Calculated Young's modulus, elastic constant C11 and Poisson's ratio for crystals that contain nitrogen

Here are 17 crystals that contain nitrogen with their Young's modulus, elastic constant C11 and Poisson's ratio. The values come from PBE+D3(BJ) calculations run in CP2K.

\begin{tabular}{lrrrr}
\hline
crystal & structure & Young's modulus (GPa) & C11 (GPa) & Poisson's ratio \\
\hline
B2PN & P-4m2 & 500 & 518.1 & 0.131 \\
AlN & wurtzite & 307 & 382.1 & 0.240 \\
AlN & zinc blende & 306 & 286.2 & 0.240 \\
GaAlN2 & P-4m2 & 279 & 373.0 & 0.253 \\
GaN & zinc blende & 256 & 258.2 & 0.262 \\
ZnSiN2 & R3m & 238 & 322.8 & 0.275 \\
ZnSiN2 & P3m1 & 235 & 307.6 & 0.277 \\
InAlN2 & P-4m2 & 203 & 295.4 & 0.288 \\
Al2PN & P-4m2 & 164 & 206.1 & 0.277 \\
AlBSbN & R3m & 154 & 214.0 & 0.272 \\
InN & wurtzite & 136 & 202.7 & 0.321 \\
Al3As2N & I-4m2 & 124 & 178.9 & 0.278 \\
InBSbN & P3m1 & 117 & 166.8 & 0.287 \\
Ga4SbPN2 & I-42m & 93 & 140.2 & 0.335 \\
In2PN & P-4m2 & 91 & 148.1 & 0.326 \\
Sr3BiN & Pm-3m & 91 & 97.8 & 0.165 \\
Sn3N4 & P6\_3/m & 79 & 133.7 & 0.376 \\
\hline
\end{tabular}

The Poisson's ratio runs from 0.131 for B2PN up to 0.376 for Sn3N4. On the whole, Poisson's ratio goes down as Young's modulus goes up: where the Young's modulus is higher, the Poisson's ratio tends to be lower. ZnSiN2 (P3m1) and Sr3BiN go against this. ZnSiN2 (P3m1) has the higher Young's modulus of the two (235 GPa against 91 GPa), yet its Poisson's ratio is higher: 0.277 against 0.165.

These results don't show whether each crystal can be made. Some have only been described on paper.